Using VASP with PBE, we calculated the net spin moment per atom outside the frozen 4f shells and formation energy of 12 crystals of space group I4/mcm. The results are tabulated here.

```
crystal      net moment per atom, without frozen 4f (μB)  formation energy (eV/atom)
ErMn4Sn2                                            0.88                       0.077
Pr5Cr2Sb                                            0.69                      -0.043
HoMn4Ga4Co5                                         1.01                      -0.154
SmFe4Co5Ge4                                         0.57                      -0.258
DyNi9Ge4                                            0.00                      -0.386
SmEr4Ni2Bi                                          0.00                      -0.447
Tb5Ni2Bi                                            0.00                      -0.452
Ho5Ni2Bi                                            0.00                      -0.468
Tm5Ni2Bi                                            0.00                      -0.474
NdCo9Si4                                            0.35                      -0.479
Ho5Ni2Sb                                            0.00                      -0.549
BaDy2NiS5                                           0.00                      -1.934
```

Where the net spin moment per atom outside the frozen 4f shells is larger, the formation energy is usually higher too. For NdCo9Si4 and DyNi9Ge4, the trend is reversed: 0.35 μB against 0.00 μB in net spin moment per atom outside the frozen 4f shells, but -0.479 eV/atom against -0.386 eV/atom in formation energy, so the formation energy of NdCo9Si4 is lower. Crystals that contain nickel (7 in total) have a mean formation energy of -0.673 eV/atom, against -0.171 eV/atom for the others.